We calculated the mean nearest-neighbour distance, transverse speed of sound and Young's modulus for 10 crystals of space group Pmma and collected the results in the table below. The method was PET-OMat-S, and the program was UPET 0.3.1.

| crystal | mean nearest-neighbour distance (Å) | transverse speed of sound (km/s) | Young's modulus (GPa) |
|---|---|---|---|
| RhIrW2 | 2.73 | 2.870 | 386.05 |
| FeCoB2 | 1.96 | 4.408 | 358.80 |
| TiCo4Mo | 2.46 | 3.541 | 274.01 |
| ZrHfTiAlN | 2.33 | 3.394 | 210.32 |
| HfIrSi2 | 2.55 | 2.352 | 162.21 |
| FeNi2Au | 2.48 | 2.164 | 148.98 |
| NbPdSi2 | 2.54 | 2.830 | 146.33 |
| LiZnFe2As2 | 2.43 | 2.684 | 119.15 |
| LuInCo2 | 2.55 | 2.132 | 115.47 |
| SrCa | 4.03 | 1.614 | 15.07 |

As a rule, a higher transverse speed of sound went along with a smaller mean nearest-neighbour distance in this table. The rule was a tendency, and it had exceptions. Not all crystals followed this. Compared with FeNi2Au, RhIrW2 had a higher transverse speed of sound, 2.870 km/s against 2.164 km/s, and still a larger mean nearest-neighbour distance, 2.73 Å against 2.48 Å.